The table below holds the distance to the site's neighbours and maximum gap near the Fermi level of 18 chlorine-doped crystals, obtained from PBEsol calculations performed in the unnamed plane-wave code.

| crystal | crystal structure | defect | mean distance to neighbours (Å) | max. gap near the Fermi level (eV) |
|---|---|---|---|---|
| PtS | P4_2/mmc | Cl-doped, −0.75% biaxial strain in the (001) plane, cell of 32 atoms | 2.39 | 0.335 |
| CoSbS | P2_13 | Cl-doped, cell of 48 atoms | 2.44 | 0.492 |
| MgZn5O6 | P3m1 | Cl-doped, cell of 36 atoms | 2.42 | 0.723 |
| Sn4Se7S | – | Cl-doped, sheet, cell of 36 atoms | 2.80 | 0.724 |
| CdCuAgSiS4 | I-4 | Cl-doped, cell of 32 atoms | 2.84 | 0.778 |
| ZnTe | wurtzite | Cl-doped, cell of 36 atoms | 2.62 | 0.978 |
| GaN | zinc blende | Cl-doped, cell of 32 atoms | 2.46 | 1.216 |
| WMoS4 | – | Cl-doped, sheet, cell of 36 atoms | 2.48 | 1.667 |
| Mg2ZnCd2S5 | Imm2 | Cl-doped, cell of 30 atoms | 2.67 | 1.697 |
| MgSe | rock salt | Cl-doped, cell of 54 atoms | 2.84 | 1.816 |
| SrTiO3 | P4/mmm | Cl-doped, +1.5% biaxial strain in the (001) plane, cell of 30 atoms | 2.35 | 1.876 |
| InBO3 | R-3c | Cl-doped, cell of 40 atoms | 1.84 | 2.364 |
| Mg2SeS | P-4m2 | Cl-doped, cell of 32 atoms | 2.64 | 2.486 |
| Al4SnO8 | C2/m | Cl-doped, cell of 39 atoms | 2.43 | 3.001 |
| Mg2BiAsO6 | Cmcm | Cl-doped, cell of 40 atoms | 2.61 | 3.059 |
| La2O3 | C2/m | Cl-doped, −4.5% biaxial strain in the (11-20) plane, cell of 25 atoms | 2.94 | 3.110 |
| Sr2ZrHfO6 | I4/m | Cl-doped, cell of 40 atoms | 2.43 | 3.741 |
| AlN | wurtzite | Cl-doped, cell of 72 atoms | 2.39 | 3.778 |

With 2.94 Å, Cl-doped La2O3 shows the largest distance to the site's neighbours. Cl-doped InBO3 shows the smallest, with 1.84 Å. No consistent trend connects the maximum gap near the Fermi level with the distance to the site's neighbours here. Averaged over the 3 crystals that contain selenium, the distance to the site's neighbours is 2.76 Å. The remaining crystals average 2.49 Å.